Below, the minimum direct gaps are listed for 15 crystals that contain aluminium. These values were obtained from calculations with HSE06 in the unnamed plane-wave code. The calculations were done on structures that had previously been relaxed with PBE. No calculation was needed for the mean atomic mass, since it follows from the formula.

```
crystal           structure  minimum direct gap (eV)  mean atomic mass (u)
Sr4AlSbO8              C2/m                      4.3                 44.80
Al2In3N5                R3m                      1.4                 46.85
AlBiO3                  R3c                      4.1                 56.79
ScAlIn2N4              P2/m                      2.3                 44.70
AlInO3             P6_3/mmc                      4.1                 37.96
YAl2BiO6                R32                      3.7                 44.78
AlGaIn2O6                R3                      3.7                 42.23
ScAl2BiO6               R32                      3.6                 40.39
Al6As5P                P31m                      2.5                 47.29
Y2ScAlN4               R-3m                      2.4                 38.22
AlSbO3     cubic perovskite                      2.0                 39.35
AlCuO2                 R-3m                      4.0                 30.63
InAlN2               P4/nmm                      2.6                 42.45
AlInO3                  R3c                      3.9                 37.96
Sr2NbAlO6            P4/mmm                      2.4                 39.11
```

The largest minimum direct gap in the table is found for Sr4AlSbO8 (4.3 eV), and the smallest for Al2In3N5 (1.4 eV). When the crystals are compared by mean atomic mass and by minimum direct gap, no clear connection between the two is found.